I used VASP with PBE to calculate the work function and mean nearest-neighbour distance of the 11 films with (0001) faces that contain tin in this table.

| crystal | crystal structure | film | work function (eV) | mean nearest-neighbour distance (Å) |
|---|---|---|---|---|
| Li5Sn2(0001) | R-3m | 19.8 Å | 3.5 | 2.8276 |
| Hf5Ga4Sn6(0001) | – | 13 Å, Ga at the surface | 3.7 | 2.8882 |
| Hf5Sn6Pb4(0001) | – | 13 Å, Pb at the surface | 3.9 | 2.9699 |
| HfSn2(0001) | – | 13 Å, Sn at the surface | 4.0 | 2.9762 |
| CrSn2(0001) | – | 7 Å, Cr at the surface | 4.1 | 2.8575 |
| CrMo2Sn6(0001) | – | 7 Å, Mo at the surface | 4.3 | 2.8255 |
| CrW2Sn6(0001) | – | 7 Å, W at the surface | 4.3 | 2.8225 |
| GaCu6Sn(0001) | – | 9 Å, Ga at the surface | 4.6 | 2.6232 |
| Cu6AuSn(0001) | – | 9 Å, Au at the surface | 4.8 | 2.6240 |
| Cu6RhSn(0001) | – | 9 Å, Rh at the surface | 4.8 | 2.6029 |
| Sn3N4(0001) | P6_3/m | 5.2 Å | 5.7 | 2.0296 |

As a rule in this table, a larger work function goes together with a smaller mean nearest-neighbour distance. I note HfSn2(0001) against Li5Sn2(0001) as an exception: the work function is 4.0 eV vs. 3.5 eV, so the work function of HfSn2(0001) is larger, while its mean nearest-neighbour distance, 2.9762 Å, is larger than the 2.8276 Å I get for Li5Sn2(0001).